For each of 8 crystals of space group Fmm2 that contain germanium, the lattice parameter c, mean nearest-neighbour distance and bulk modulus were calculated with GFN1-xTB in tblite and entered in the table below.

| crystal | c (Å) | mean nearest-neighbour distance (Å) | bulk modulus (GPa) |
|---|---|---|---|
| Si3Ge | 9.884 | 2.4258 | 75 |
| Si9Ge2Sn | 10.005 | 2.4253 | 76 |
| Si2GeSn | 10.325 | 2.4584 | 72 |
| Ge3Sn | 10.349 | 2.4974 | 65 |
| Si4Ge3Sn | 11.423 | 2.4539 | 79 |
| Si4GeSn3 | 11.758 | 2.4809 | 74 |
| Si2Ge3Sn3 | 11.861 | 2.5073 | 69 |
| Si2Ge4SnPb | 11.915 | 2.5354 | 65 |

Sorting the table by mean nearest-neighbour distance shows the lattice parameter c increasing for the most part. An exception is Si3Ge: its mean nearest-neighbour distance is larger than that of Si9Ge2Sn (2.4258 Å against 2.4253 Å), yet its lattice parameter c is smaller (9.884 Å against 10.005 Å). No crystal in the table exceeds Si2Ge4SnPb in lattice parameter c (11.915 Å), and none falls below Si3Ge (9.884 Å).